The maximum atomic spin moments listed here for 12 crystals of three elements are calculated values (TPSS, VASP). Before the property calculations, each structure was relaxed with r2SCAN. The mean atomic mass is not a calculated result but follows from the formula.

```
crystal           mean atomic mass (u)  max. spin moment of an atom (μB)
MgMn4S6 (R-3)                     39.7                             4.124
FeBO3 (R-3c)                      22.9                             3.926
BiFeO3 (R3c)                      62.6                             3.748
Ca2Mn3O8 (C2/m)                   28.7                             2.766
MnCdO3 (I4/mcm)                   43.1                             2.640
VInO3 (R3c)                       42.8                             1.805
V3MoO8 (C2/m)                     31.4                             1.402
NiRh2O4 (spinel)                  46.9                             1.365
AlFe3C (Pm-3m)                    41.3                             1.256
Hf3VO8 (P-4m2)                    59.5                             1.040
HfVO4 (I4_1md)                    48.9                             1.003
LiV2O5 (Pnma)                     23.6                             0.863
```

Here the mean atomic mass gives no clear indication of the maximum atomic spin moment. Crystals that contain vanadium (5 in the table) average 1.223 μB in maximum atomic spin moment, while the others average 2.832 μB. MgMn4S6 has the largest maximum atomic spin moment in the table (4.124 μB), and LiV2O5 has the smallest maximum atomic spin moment (0.863 μB).